Calculated maximum shift of a host atom and outward shift of the neighbours, point defects in crystals that contain silicon

The table lists maximum shift of a host atom and outward shift of the neighbours for 8 point defects in crystals that contain silicon. We compute all values with LAK in VASP.

```
crystal,crystal structure,defect,max. shift of a host atom (Å),mean outward shift of neighbours (Å)
Si3Ge4Sn,P-43m,"Sn vacancy, cell of 31 atoms",0.217,-0.217
Si5Ge4Sn3,P3m1,"Ge-on-Sn antisite (site 3 of 3), cell of 36 atoms",0.144,-0.142
SiGe7,R3m,"Ge vacancy (site 4 of 7), cell of 31 atoms",0.340,-0.071
Si3Ge5,P-43m,"Si-on-Ge antisite (next to 4 Ge), cell of 32 atoms",0.048,-0.048
Mg2Si,antifluorite,"Si vacancy, cell of 47 atoms",0.038,-0.038
Al2Si,CdI2 type,"Al-on-Si antisite, cell of 27 atoms",0.036,-0.002
CrSi2,P6_422,"Si-on-Cr antisite, cell of 27 atoms",0.212,0.019
SiGe3,P-6m2,"Si vacancy, cell of 31 atoms",0.260,0.029
```

The maximum shift of a host atom does not follow the outward shift of the neighbours in any clear way here. Averaged over the 5 crystals that contain germanium, the maximum shift of a host atom is 0.202 Å, against 0.095 Å for the rest.